**Values of maximum atomic spin moment and gap between filled and empty levels for point defects in crystals that contain bromine**

Listed here are 8 point defects in crystals that contain bromine together with their maximum atomic spin moment and gap between filled and empty levels. All values were obtained from PBE+D3(BJ) calculations carried out in Quantum ESPRESSO.

| crystal | crystal structure | defect | max. spin moment of an atom (μB) | gap between filled and empty levels (eV) |
|---|---|---|---|---|
| HgIBr | P-4m2 | 25% Te | 0.35 | 0.053 |
| Pb2I3Br | P3m1 | Br vacancy, cell of 23 atoms | 0.12 | 0.232 |
| SnPb2I4Br2 | P3m1 | S-doped, cell of 36 atoms | 0.29 | 0.000 |
| BiSBr | Pnma | 12.5% Te | 0.45 | 0.198 |
| Ca2H2BrCl | P4mm | Se-doped, cell of 24 atoms | 0.43 | 0.000 |
| MgCdI2Br2 | Pmm2 | 25% Te | 0.41 | 0.297 |
| BeBr2 | Ibam | Br interstitial, cell of 31 atoms | 0.24 | 0.654 |
| Sb4S4I3Br | Pm | As-doped, cell of 24 atoms | 0.18 | 0.000 |

Within this set, the maximum atomic spin moment does not follow the gap between filled and empty levels in any recognizable way.